The table below gives the defect formation energy, maximum shift of a host atom and outward shift of the neighbours for 6 point defects in crystals that contain selenium. All values were obtained from MACE-MPA-0+D3(BJ) calculations carried out in MACE.

```
crystal,crystal structure,defect,defect formation energy (eV),max. shift of a host atom (Å),mean outward shift of neighbours (Å)
Ga3InSe2S2,P3m1,"In-on-Ga antisite (next to 1 In and 3 S), cell of 32 atoms",0.210,0.16,0.129
Bi2Sb2Te3Se3,C2/m,"Bi-on-Te antisite (3-fold site), cell of 30 atoms",0.439,0.11,-0.080
InSe,P6_3/mmc,"Se vacancy, +1.5% biaxial strain in the (0001) plane, cell of 31 atoms",1.513,0.32,-0.319
BiSbTe2Se,C2/m,"Se vacancy, cell of 29 atoms",1.915,0.21,-0.142
Al4Se3S,P3m1,"Al vacancy (site 2 of 4), cell of 31 atoms",2.081,1.28,-0.645
MoSeS,Cm,"Mo vacancy (next to 2 S and 4 Se), cell of 23 atoms",4.263,0.23,-0.131
```

- The largest maximum shift of a host atom in the table belongs to the Al vacancy in Al4Se3S (1.28 Å) and the smallest maximum shift of a host atom to the Bi-on-Te antisite in Bi2Sb2Te3Se3 (0.11 Å).
- For the majority of entries, a crystal whose maximum shift of a host atom is larger than that of another has a smaller outward shift of the neighbours.
- Comparing the In-on-Ga antisite in Ga3InSe2S2 and the Bi-on-Te antisite in Bi2Sb2Te3Se3 shows a deviation from this behaviour, since the In-on-Ga antisite in Ga3InSe2S2 combines a larger maximum shift of a host atom (0.16 Å against 0.11 Å) with an outward shift of the neighbours that is larger (0.129 Å against −0.080 Å).

All defects considered are neutral, with energies given for atoms exchanged with the pure elements.